## Summary: ionisation energy, electron affinity, mean nearest-neighbour distance and minimum direct gap of films that contain yttrium

I calculated the ionisation energy, electron affinity, mean nearest-neighbour distance and minimum direct gap of 12 films that contain yttrium with r2SCAN+rVV10, using the unnamed plane-wave code, and the values are collected below.

<table>
<tr><th>crystal</th><th>crystal structure</th><th>film</th><th>ionisation energy (eV)</th><th>electron affinity (eV)</th><th>mean nearest-neighbour distance (Å)</th><th>minimum direct gap (eV)</th></tr>
<tr><td>YPO4(110)</td><td>I4_1/amd</td><td>9.7 Å</td><td>7.66</td><td>2.3</td><td>1.6646</td><td>5.38</td></tr>
<tr><td>Y2Si2O7(110)</td><td>C2/m</td><td>10.7 Å</td><td>6.51</td><td>1.7</td><td>1.7314</td><td>4.81</td></tr>
<tr><td>YVO4(101)</td><td>I4_1/a</td><td>4.6 Å</td><td>7.26</td><td>3.4</td><td>1.7863</td><td>3.99</td></tr>
<tr><td>YTaO4(110)</td><td>C2/c</td><td>4.7 Å</td><td>6.50</td><td>1.5</td><td>1.9328</td><td>4.95</td></tr>
<tr><td>Y2ZnNiO6(11-20)</td><td>R-3</td><td>8.1 Å</td><td>6.62</td><td>5.9</td><td>1.9365</td><td>0.73</td></tr>
<tr><td>Y2ScGaN4(11-20)</td><td>R3m</td><td>4.9 Å</td><td>3.41</td><td>2.8</td><td>2.0996</td><td>0.63</td></tr>
<tr><td>YScIn2N4(11-20)</td><td>–</td><td>7 Å, Y at the surface</td><td>4.25</td><td>2.8</td><td>2.1046</td><td>1.49</td></tr>
<tr><td>Ba2YNbO6(110)</td><td>Fm-3m</td><td>9.0 Å</td><td>5.52</td><td>2.9</td><td>2.1492</td><td>2.62</td></tr>
<tr><td>Y2O3(0001)</td><td>R-3c</td><td>7.6 Å</td><td>4.34</td><td>1.1</td><td>2.1537</td><td>3.55</td></tr>
<tr><td>LaY3O6(11-20)</td><td>P3m1</td><td>5.6 Å</td><td>4.16</td><td>1.2</td><td>2.1927</td><td>3.01</td></tr>
<tr><td>YScInN3(110)</td><td>I4mm</td><td>4.7 Å</td><td>3.67</td><td>2.7</td><td>2.2184</td><td>0.93</td></tr>
<tr><td>YSc2In2N5(010)</td><td>Imm2</td><td>9.2 Å</td><td>4.07</td><td>2.7</td><td>2.2607</td><td>1.38</td></tr>
</table>

- Of all entries, YSc2In2N5(010) shows the largest mean nearest-neighbour distance, at 2.2607 Å, while the smallest mean nearest-neighbour distance belongs to YPO4(110), at 1.6646 Å.
- As a tendency, the crystals whose mean nearest-neighbour distance is larger have a lower ionisation energy.
- Compared with Y2ScGaN4(11-20), Y2O3(0001) has a larger mean nearest-neighbour distance (2.1537 Å against 2.0996 Å) and still an ionisation energy that is higher (4.34 eV against 3.41 eV).